The table collects the calculated volume per atom, density and band gap of 11 crystals that contain carbon, obtained with r2SCAN+D4 as implemented in VASP. No calculation is required for the mean atomic mass, which is determined by the formula.

| crystal | structure | volume per atom (Å³) | mean atomic mass (u) | density (g/cm³) | band gap (eV) |
|---|---|---|---|---|---|
| LaC2 | I4/mmm | 16.942 | 54.3 | 5.32 | 0.00 |
| CsCdCO3F | P-6m2 | 15.650 | 46.3 | 4.92 | 2.11 |
| RbCdCO3F | P-6m2 | 14.537 | 39.6 | 4.52 | 2.43 |
| NaAuC2N2 | R-3 | 16.806 | 45.3 | 4.48 | 1.63 |
| SiC | rock salt | 8.096 | 20.0 | 4.11 | 0.00 |
| KCdCO3F | P-6m2 | 13.882 | 32.9 | 3.94 | 2.67 |
| NaCdCO3F | P-6m2 | 13.012 | 30.6 | 3.91 | 2.93 |
| SiC | WC type | 8.893 | 20.0 | 3.74 | 0.00 |
| SiC | Pmma | 10.542 | 20.0 | 3.16 | 0.00 |
| Al4CO4 | Cmc2_1 | 12.265 | 20.4 | 2.77 | 4.38 |
| CaCO3 | R-3c | 12.237 | 20.0 | 2.72 | 5.75 |

In most cases, the density is higher where the mean atomic mass is higher. One deviation is seen for Al4CO4 compared with SiC (rock salt): the mean atomic mass is higher for Al4CO4 (20.4 u) than for SiC (rock salt) (20.0 u), whereas the density of Al4CO4 (2.77 g/cm³) is lower than that of SiC (rock salt) (4.11 g/cm³). For Al4CO4, a higher mean atomic mass is found than for SiC (rock salt), yet its density is lower. Its atoms take up more room, at 12.265 Å³ against 8.096 Å³, and this accounts for the difference. A steady rise in the density is observed when a single element is replaced by its heavier group homologues (NaCdCO3F 3.91 g/cm³, KCdCO3F 3.94 g/cm³, RbCdCO3F 4.52 g/cm³, CsCdCO3F 4.92 g/cm³). The crystals SiC (rock salt) and Al4CO4 have nearly the same mean atomic mass (20.0 u and 20.4 u) but clearly different densities (4.11 g/cm³ and 2.77 g/cm³). The highest density in the table is found for LaC2 (5.32 g/cm³), and the lowest density for CaCO3 (2.72 g/cm³).